SIESTA calculations at the WC level supplied the elastic constant C13 and minimum optical phonon frequency of the 11 crystals of space group P4/mmm collected here.

| crystal | C13 (GPa) | min. optical phonon at Γ (cm⁻¹) |
|---|---|---|
| BaCa2PbSe | 6 | -70 |
| SrCaPI | 11 | -34 |
| CsPbBr2Cl | 7 | -33 |
| NaAuCl2 | 36 | 38 |
| Cd3BN3 | 76 | 52 |
| SrCaPBr | 11 | 69 |
| Cd2Rh | 82 | 82 |
| SrCaPCl | 11 | 93 |
| TiGa | 92 | 193 |
| MgPd | 97 | 241 |
| TiAl | 92 | 268 |

The highest elastic constant C13 in the table belongs to MgPd, at 97 GPa, and the lowest elastic constant C13 to BaCa2PbSe, at 6 GPa. Crystals with a higher elastic constant C13 tend to have a higher minimum optical phonon frequency as well. One pair that goes against it is Cd3BN3 and SrCaPCl. Although Cd3BN3 has the higher elastic constant C13, 76 GPa compared with 11 GPa, its minimum optical phonon frequency of 52 cm⁻¹ is lower than the 93 cm⁻¹ of SrCaPCl. NaAuCl2 and SrCaPBr break the pattern as well. At 36 GPa, NaAuCl2 has the higher elastic constant C13 of the two, compared with 11 GPa for SrCaPBr, and its minimum optical phonon frequency is nevertheless lower, at 38 cm⁻¹ against 69 cm⁻¹. Averaged over the 4 crystals that contain calcium, the elastic constant C13 comes to 10 GPa. For the others it is 69 GPa. Imaginary phonon frequencies appear in the table as negative numbers. Any such entry means the structure, as shown, is not stable.